# Ionisation energy, band gap and electron affinity of films that contain tellurium

We calculated ionisation energy, band gap and electron affinity for 7 films that contain tellurium. The method was RPBE, and the program was SIESTA. Before these calculations, the structures had been relaxed with PBEsol.

| crystal | crystal structure | film | ionisation energy (eV) | band gap (eV) | electron affinity (eV) |
|---|---|---|---|---|---|
| CdHgTeSe(11-20) | R3m | 4.5 Å | 5.3 | 1.867 | 3.4 |
| ZnCdHgTe3(100) | Imm2 | 6.7 Å | 4.9 | 1.531 | 3.4 |
| LiGaTe2(11-20) | R3m | 6.5 Å | 5.2 | 1.102 | 4.1 |
| GeTe(11-20) | R3m | 8.3 Å | 4.3 | 0.623 | 3.7 |
| KAg2SbTe4(100) | I-42m | 7.3 Å | 4.0 | 0.468 | 3.5 |
| ReMoTe2S2(110) | Imm2 | 10.0 Å | 4.5 | 0.199 | 4.3 |
| Mg5TeS4(11-20) | R-3m | 5.7 Å | 4.0 | 0.195 | 3.8 |

Crystals with a higher ionisation energy mostly have a larger band gap as well. The tendency does not hold for LiGaTe2(11-20) and ZnCdHgTe3(100). LiGaTe2(11-20) has a higher ionisation energy (5.2 eV vs. 4.9 eV). Its band gap is nonetheless smaller (1.102 eV vs. 1.531 eV).